For 6 crystals of space group I4mm that contain ruthenium, the table lists formation energy and volume per atom. These are calculated values, obtained with PBE in GPAW. The mean atomic mass isn't a calculated result, of course: it follows directly from the formula.

```
crystal    formation energy (eV/atom)  volume per atom (Å³)  mean atomic mass (u)
CoCuRu                           0.22                12.280                    75
Al2NiAgRu                       -0.22                14.318                    64
AlCoRu                          -0.27                12.835                    62
CoPtRuSi6                       -0.38                14.809                    58
CoPdRuSi6                       -0.31                14.775                    48
CoNiRuSi6                       -0.37                13.815                    43
```

In most cases a higher formation energy goes with a smaller volume per atom, although there are exceptions. The trend breaks down for Al2NiAgRu and AlCoRu. Although Al2NiAgRu has the higher formation energy of the two (-0.22 eV/atom and -0.27 eV/atom), its volume per atom is larger than that of AlCoRu (14.318 Å³ and 12.835 Å³). The volume per atom increases consistently along CoNiRuSi6 13.815 Å³, CoPdRuSi6 14.775 Å³, CoPtRuSi6 14.809 Å³, in which one element is exchanged for the one below it in the same group. The volume per atom is largest for CoPtRuSi6, at 14.809 Å³, and smallest for CoCuRu, at 12.280 Å³.